Results for crystals of three elements: minimum direct gap, volume per atom and density

Calculations with HSE06 in VASP gave the minimum direct gap, volume per atom and density of the 7 crystals of three elements listed here.

```
crystal  structure  minimum direct gap (eV)  volume per atom (Å³)  density (g/cm³)
Al2SbAs       P3m1                      1.0                 26.01             4.00
Sr2AuAs    Heusler                      1.1                 27.86             6.66
SrZn2P2      P-3m1                      1.8                 20.72             4.49
CdSiP2       I-42d                      2.0                 21.21             3.96
NbAlO4    P2_12_12                      4.2                 10.09             5.04
GaAsO3         R3m                      5.2                 12.56             5.09
GaSiO3       P-31m                      5.4                 11.45             4.23
```

- Of all entries, the minimum direct gap of GaSiO3 was largest (5.4 eV), and that of Al2SbAs was smallest (1.0 eV).
- Minimum direct gap and volume per atom tended to move in opposite directions: where the minimum direct gap was larger, the volume per atom was mostly smaller.
- Against this tendency, the volume per atom of Sr2AuAs (27.86 Å³) was larger than that of Al2SbAs (26.01 Å³), even though its minimum direct gap was larger (1.1 eV against 1.0 eV).
- The 3 crystals that contain oxygen had a mean minimum direct gap of 4.9 eV, the others one of 1.5 eV.